# Results for crystals of space group I4/mmm that contain ruthenium: mean nearest-neighbour distance, density of states near the Fermi level and density

For this sheet I ran HSE06 calculations in the unnamed code on 9 crystals of space group I4/mmm that contain ruthenium. The table gives the resulting mean nearest-neighbour distance, density of states near the Fermi level and density. I obtained the mean atomic mass from the formula of each crystal, not from the calculations.

```
crystal     mean nearest-neighbour distance (Å)  DOS within 0.2 eV of the Fermi level (states/eV per atom)  mean atomic mass (u)  density (g/cm³)
Ta2Ru                                    2.7529                                                      0.583                 154.3           15.625
Ru8W                                     2.6455                                                      0.865                 110.3           13.510
AlRu7                                    2.5781                                                      0.740                  91.8           11.350
RuMo2                                    2.6510                                                      0.838                  97.7           10.867
Nb2Ru                                    2.7496                                                      0.560                  95.6            9.733
V7Ru                                     2.5279                                                      0.797                  57.2            7.344
Al4Co2RhRu                               2.4966                                                      0.158                  53.7            7.338
Al4Co2AgRu                               2.4678                                                      0.182                  54.3            7.081
Al4Co2CuRu                               2.4431                                                      0.171                  48.8            6.688
```

The density is highest for Ta2Ru, with 15.625 g/cm³, and lowest for Al4Co2CuRu, with 6.688 g/cm³. In most cases, the crystal with the higher density also has the higher mean atomic mass. One counterexample is AlRu7 compared with RuMo2. Its density is higher (11.350 g/cm³ versus 10.867 g/cm³), while its mean atomic mass is lower (91.8 u versus 97.7 u). Although the atoms of RuMo2 are heavier, RuMo2 is the less dense of the two. The reason is its larger volume per atom, 14.923 Å³ compared with 13.433 Å³ for AlRu7. I average the density separately: 7.036 g/cm³ for the 3 crystals that contain cobalt, and 11.405 g/cm³ for the rest.